Listed below are the bulk modulus, Young's modulus and volume per atom of 10 crystals of space group Cm, as calculated using SevenNet-l3i5 and the SevenNet code.

```
crystal	bulk modulus (GPa)	Young's modulus (GPa)	volume per atom (Å³)
GaInBiP	46.24	48.76	29.51
Al2GaSb2As	51.46	54.43	28.00
Si5Ge6Sn	69.88	86.41	22.96
ZrSi5Ge6	65.87	66.61	21.64
AlGa5P5N	81.70	101.17	18.88
Si4Ge3SnC2	97.24	88.16	17.64
MgZn5O6	127.51	109.35	12.38
Zn3AlGa2In3O12	156.98	150.76	11.98
NbW2C3	301.45	426.82	10.81
MgZnSi2O6	157.87	130.77	9.82
```

For most of the crystals, a larger volume per atom goes together with a lower bulk modulus. One departure from the trend involves Si5Ge6Sn and ZrSi5Ge6: Si5Ge6Sn has the larger volume per atom of the two (22.96 Å³ versus 21.64 Å³) but the higher bulk modulus (69.88 GPa versus 65.87 GPa). Of all entries, NbW2C3 shows the highest bulk modulus, 301.45 GPa, and GaInBiP the lowest, 46.24 GPa.